# Table of maximum zone-centre phonon frequency without LO shift and lattice parameter a for crystals of space group P6_3/mmc that contain tellurium

This table contains calculated maximum zone-centre phonon frequency without LO shift and lattice parameter a for 6 crystals of space group P6_3/mmc that contain tellurium. Method: PBEsol. Code: GPAW.

```
crystal  max. phonon at Γ, no LO shift (cm⁻¹)   a (Å)
PbTe                                      106  5.4210
KLiTe2                                    196  4.8784
LiAuTe                                    202  4.6036
GaInTe3                                   215  4.5282
RbBiTe2                                   137  4.5225
RbYTe2                                    190  4.4332
```

No crystal in the table exceeds GaInTe3 in maximum zone-centre phonon frequency without LO shift (215 cm⁻¹), and none falls below PbTe (106 cm⁻¹). No trend linking lattice parameter a to maximum zone-centre phonon frequency without LO shift is evident in the data.